The following table summarizes calculated cohesive energy and density for 7 crystals with the cubic perovskite structure. The calculations employed AFQMC as implemented in the unnamed code with VASP 6.6.1.

| crystal | cohesive energy (eV/atom) | density (g/cm³) |
|---|---|---|
| KZnF3 | 3.81 | 4.0 |
| CaSiO3 | 6.09 | 4.2 |
| CaGeO3 | 5.29 | 5.1 |
| SiPbO3 | 5.25 | 9.3 |
| SrGeO3 | 5.28 | 6.3 |
| SrSiO3 | 5.99 | 5.6 |
| RbZnF3 | 3.78 | 5.0 |

A comparison of the density with the cohesive energy yields no discernible pattern across this set. The highest density in the table, 9.3 g/cm³, belongs to SiPbO3, and the lowest, 4.0 g/cm³, to KZnF3.